# Density of states near the Fermi level, volume per atom and density for crystals of three elements

Calculations with PBEsol in the unnamed plane-wave code provided the density of states near the Fermi level, volume per atom and density for the 10 crystals of three elements in the following table. Unlike the other columns, the mean atomic mass follows from the formula alone and was not calculated.

```
crystal   structure  DOS within 0.2 eV of the Fermi level (states/eV per atom)  volume per atom (Å³)  mean atomic mass (u)  density (g/cm³)
NiIrW2         Pmmm                                                        0.7                 13.93                   155           18.440
AlRu3W2      P4/mmm                                                        0.8                 14.10                   116           13.698
GdPt2Si2     I4/mmm                                                        0.7                 16.92                   121           11.845
ZrHfN          Cmmm                                                        0.5                 15.41                    95           10.191
In4Bi3Sb       I4mm                                                        0.3                 28.84                   151            8.695
InPb4Te5     I4/mmm                                                        0.2                 32.70                   158            8.033
Zr2SnC     P6_3/mmc                                                        0.4                 17.59                    78            7.393
YZnSn      P6_3/mmc                                                        0.4                 21.72                    91            6.956
TiSiGe         Fdd2                                                        0.4                 14.63                    50            5.622
Al2NiB6        R-3m                                                        0.3                  8.20                    20            3.995
```

For density of states near the Fermi level, the extremes are AlRu3W2 with 0.8 states/eV per atom and InPb4Te5 with 0.2 states/eV per atom. Crystals with a higher density mostly have a higher density of states near the Fermi level as well. One case against the tendency: InPb4Te5, with a higher density than TiSiGe (8.033 g/cm³ against 5.622 g/cm³), has a density of states near the Fermi level of 0.2 states/eV per atom, which is lower than the 0.4 states/eV per atom of TiSiGe.